The following data cover 12 crystals that contain arsenic. For each crystal they give the volume per atom and bulk modulus, calculated with AM05 in VASP.

```
crystal             volume per atom (Å³)  bulk modulus (GPa)
BAs (zinc blende)                  13.61               140.0
B4SbAs3 (P-43m)                    14.65               128.3
B2SbAs (P-4m2)                     15.70               119.1
TiAs (rock salt)                   16.75               127.8
B4Sb3As (P-43m)                    16.78               111.6
PtAs (NiAs type)                   17.47               162.4
GaAs (zinc blende)                 22.77                67.2
SnAs (rock salt)                   23.32                72.2
YAs (rock salt)                    23.79                81.2
Al3SbAs2 (I-4m2)                   25.04                63.4
GaInAs2 (P-4m2)                    25.53                59.4
InAs (wurtzite)                    28.41                53.4
```

In most cases, a higher bulk modulus goes with a smaller volume per atom. One exception concerns PtAs and B2SbAs. Of the two, PtAs has the higher bulk modulus, at 162.4 GPa compared with 119.1 GPa. Its volume per atom of 17.47 Å³ is nevertheless larger than the 15.70 Å³ found for B2SbAs. Crystals that contain boron number 4 in this table. Their mean bulk modulus is 124.8 GPa, compared with 85.9 GPa for the others.